Crystals of space group R3 that contain germanium: Young's modulus, bulk modulus, Poisson's ratio and Debye temperature

The table below lists the Young's modulus, bulk modulus, Poisson's ratio and Debye temperature of 11 crystals of space group R3 that contain germanium, as calculated with PBEsol in the unnamed plane-wave code.

| crystal | Young's modulus (GPa) | bulk modulus (GPa) | Poisson's ratio | elastic Debye temperature (K) |
|---|---|---|---|---|
| Ru8SiGe7 | 237.9 | 200 | 0.3020 | 417 |
| Fe8Si7Ge | 357.1 | 233 | 0.2445 | 683 |
| Zn4SiGe3O12 | 289.7 | 218 | 0.2786 | 671 |
| Mg2SiGeSe6 | 70.3 | 64 | 0.3167 | 282 |
| Mg2HfGeSe6 | 55.7 | 62 | 0.3492 | 226 |
| Sr2CaGa3Ge3H3 | 101.0 | 54 | 0.1855 | 367 |
| Sr2Al3Ge3PbH3 | 89.3 | 52 | 0.2140 | 335 |
| Co4SiGe3 | 246.7 | 197 | 0.2908 | 488 |
| Ru4Si3Ge | 272.3 | 221 | 0.2944 | 485 |
| SrAl3Ge3Pb2H3 | 41.2 | 52 | 0.3670 | 201 |
| Ir4SiGe3 | 179.8 | 239 | 0.3748 | 291 |

The Young's modulus ranges from 41.2 GPa for SrAl3Ge3Pb2H3 to 357.1 GPa for Fe8Si7Ge. As a rule, those crystals whose Young's modulus is higher also have a Debye temperature that is higher. An exception is Ru4Si3Ge compared with Co4SiGe3. Its Young's modulus is higher: 272.3 GPa versus 246.7 GPa. Its Debye temperature is lower: 485 K versus 488 K. The 7 crystals that contain silicon have a mean Young's modulus of 236.3 GPa, compared with 71.8 GPa for the others.